## Table of volume per atom and density of states near the Fermi level for crystals of space group Cmcm

The values of volume per atom and density of states near the Fermi level shown here for 15 crystals of space group Cmcm come from PBEsol calculations carried out in GPAW 26.7.0. The mean atomic mass was worked out from the formula of each crystal, not from the calculations.

```json
[
  {"crystal": "ZrSi", "volume per atom (Å³)": 17.233, "mean atomic mass (u)": 59.65, "DOS within 0.2 eV of the Fermi level (states/eV per atom)": 0.28},
  {"crystal": "YAlGa", "volume per atom (Å³)": 20.252, "mean atomic mass (u)": 61.87, "DOS within 0.2 eV of the Fermi level (states/eV per atom)": 0.47},
  {"crystal": "AlMoB", "volume per atom (Å³)": 11.483, "mean atomic mass (u)": 44.58, "DOS within 0.2 eV of the Fermi level (states/eV per atom)": 0.23},
  {"crystal": "YRe2SiC", "volume per atom (Å³)": 15.269, "mean atomic mass (u)": 100.28, "DOS within 0.2 eV of the Fermi level (states/eV per atom)": 0.44},
  {"crystal": "LaRe2SiC", "volume per atom (Å³)": 16.131, "mean atomic mass (u)": 110.29, "DOS within 0.2 eV of the Fermi level (states/eV per atom)": 0.48},
  {"crystal": "CoRh", "volume per atom (Å³)": 12.300, "mean atomic mass (u)": 80.92, "DOS within 0.2 eV of the Fermi level (states/eV per atom)": 1.46},
  {"crystal": "SrSn", "volume per atom (Å³)": 33.631, "mean atomic mass (u)": 103.16, "DOS within 0.2 eV of the Fermi level (states/eV per atom)": 0.50},
  {"crystal": "ScSi", "volume per atom (Å³)": 17.648, "mean atomic mass (u)": 36.52, "DOS within 0.2 eV of the Fermi level (states/eV per atom)": 0.52},
  {"crystal": "Ga", "volume per atom (Å³)": 18.150, "mean atomic mass (u)": 69.72, "DOS within 0.2 eV of the Fermi level (states/eV per atom)": 0.35},
  {"crystal": "ScRe2SiC", "volume per atom (Å³)": 14.684, "mean atomic mass (u)": 91.49, "DOS within 0.2 eV of the Fermi level (states/eV per atom)": 0.45},
  {"crystal": "TaB", "volume per atom (Å³)": 11.126, "mean atomic mass (u)": 95.88, "DOS within 0.2 eV of the Fermi level (states/eV per atom)": 0.21},
  {"crystal": "CaAg", "volume per atom (Å³)": 25.866, "mean atomic mass (u)": 73.97, "DOS within 0.2 eV of the Fermi level (states/eV per atom)": 0.58},
  {"crystal": "Pd", "volume per atom (Å³)": 15.259, "mean atomic mass (u)": 106.42, "DOS within 0.2 eV of the Fermi level (states/eV per atom)": 1.65},
  {"crystal": "LiBi2", "volume per atom (Å³)": 26.768, "mean atomic mass (u)": 141.63, "DOS within 0.2 eV of the Fermi level (states/eV per atom)": 0.42},
  {"crystal": "Fe2CoPt", "volume per atom (Å³)": 12.312, "mean atomic mass (u)": 91.43, "DOS within 0.2 eV of the Fermi level (states/eV per atom)": 0.80}
]
```

There is no clear trend linking the density of states near the Fermi level to the mean atomic mass in this set.

It should be kept in mind that this sort of calculation does not establish whether the crystals can be made, and some are purely hypothetical.